## Results for crystals that contain cobalt: elastic constant C11 and elastic constant C33

Each of the 8 crystals that contain cobalt in the table was calculated with PET-OMat-S in UPET, and the columns give the resulting elastic constant C11 and elastic constant C33.

```
crystal,structure,C11 (GPa),C33 (GPa)
CoPtB2,I-4m2,369.69,391.69
CoCu2,P-3m1,273.56,274.23
Fe2Co3Ni2,I4mm,311.90,253.08
Na2CoGeO4,P-3m1,177.32,198.30
CoPd2RuSi8,R-3m,199.47,189.67
Gd2AlCo2As,P4mm,103.40,76.50
BaCoNiAs2,I-4m2,119.39,76.28
MnTl2CoCl6,P-3m1,24.00,39.17
```

The elastic constant C11 ranges from 24.00 GPa for MnTl2CoCl6 to 369.69 GPa for CoPtB2. In this table, elastic constant C33 and elastic constant C11 tend to rise together. The tendency does not hold for CoCu2 and Fe2Co3Ni2. With 274.23 GPa against 253.08 GPa, CoCu2 leads in elastic constant C33, while its elastic constant C11 of 273.56 GPa is lower than the 311.90 GPa of Fe2Co3Ni2.

Whether each of these crystals can be made is not shown by calculations of this kind. Some of them exist only on paper.